For 15 films with (11-20) faces, the table shows surface energy and mean nearest-neighbour distance. These are results of PET-OMAD-S calculations run in UPET 0.3.1.

```
crystal             crystal structure    film  surface energy (J/m²)  mean nearest-neighbour distance (Å)
HfTiCN(11-20)                     R3m   6.3 Å                  3.264                                2.011
HfNbCN(11-20)                     R3m   8.0 Å                  3.073                                2.127
HfMoN2(11-20)                   P-6m2   4.5 Å                  1.767                                2.034
MgBC(11-20)                     P-6m2   4.3 Å                  1.721                                1.830
MgSnN2(11-20)                     R3m   6.8 Å                  1.423                                2.007
MgCu3(11-20)                     R-3m   5.4 Å                  1.169                                2.456
Si3Ge2Sn2C3(11-20)                R3m   7.3 Å                  0.980                                2.033
CdGeO3(11-20)                    R-3c   7.9 Å                  0.894                                1.932
Si2GeC(11-20)                     R3m   5.2 Å                  0.887                                1.997
GaAlAs2(11-20)                    R3m  16.1 Å                  0.713                                2.444
GaAs(11-20)                  wurtzite   8.1 Å                  0.585                                2.428
InAg(11-20)                      P3m1   7.8 Å                  0.574                                2.780
GeSnPCl(11-20)                    R3m   7.8 Å                  0.375                                2.511
LaSeF(11-20)                 P6_3/mmc   8.4 Å                  0.355                                2.570
TlBiS2(11-20)                    R-3m   8.2 Å                  0.342                                2.696
```

HfTiCN(11-20) has the highest surface energy in the table, at 3.264 J/m², and TlBiS2(11-20) the lowest, at 0.342 J/m². Broadly, as the surface energy rises here, the mean nearest-neighbour distance falls. One exception: HfNbCN(11-20) has a higher surface energy than CdGeO3(11-20), 3.073 J/m² against 0.894 J/m², but a larger mean nearest-neighbour distance, 2.127 Å against 1.932 Å. The 3 crystals that contain hafnium have a mean surface energy of 2.701 J/m². The others average 0.835 J/m².